I ran 17 crystals that contain calcium through GPAW at the PBE level. The table gives their volume per atom, formation energy and density.

| crystal | structure | volume per atom (Å³) | formation energy (eV/atom) | density (g/cm³) |
|---|---|---|---|---|
| Ca3Se2S | P3m1 | 25.666 | −1.99 | 3.35 |
| BaCaHf2O6 | Fm-3m | 14.492 | −3.23 | 7.22 |
| CaTiO3 | R-3 | 12.449 | −3.09 | 3.63 |
| Na2Ca2SbAs | Pmm2 | 28.831 | −0.52 | 3.10 |
| CaMg7Sn4 | P-43m | 27.430 | −0.24 | 3.46 |
| K2Ca2SbAs | P4mm | 36.720 | −0.82 | 2.68 |
| CaMgF4 | Pmmn | 12.198 | −3.60 | 3.19 |
| CaTi2PbO6 | Pmm2 | 13.598 | −2.70 | 5.36 |
| CaAlCuAs2 | Pmmm | 26.089 | −0.15 | 3.57 |
| CaPd2P2 | I4/mmm | 17.062 | −0.85 | 6.13 |
| CaAl2GaAs | P3m1 | 22.432 | −0.38 | 3.53 |
| CaWO4 | I4_1/a | 13.507 | −2.65 | 5.90 |
| Sr3Ca5 | I4/mmm | 46.706 | 0.02 | 2.06 |
| Ca2MgCdF8 | Pmm2 | 13.009 | −3.31 | 3.92 |
| SrCaRu2O6 | I-42m | 12.037 | −1.77 | 5.87 |
| CaF2 | Pnma | 12.930 | −3.85 | 3.34 |
| SrCaHfGeO6 | F-43m | 12.520 | −2.74 | 6.30 |

Crystals with a larger volume per atom mostly have a higher formation energy as well. It's a tendency, not a rule. It doesn't hold for every pair. BaCaHf2O6 has a volume per atom of 14.492 Å³ and SrCaRu2O6 one of 12.037 Å³. Still, the formation energy of BaCaHf2O6 (−3.23 eV/atom) is lower than that of SrCaRu2O6 (−1.77 eV/atom). Of all these crystals, Sr3Ca5 has the highest formation energy and CaF2 the lowest. The values are 0.02 eV/atom and −3.85 eV/atom.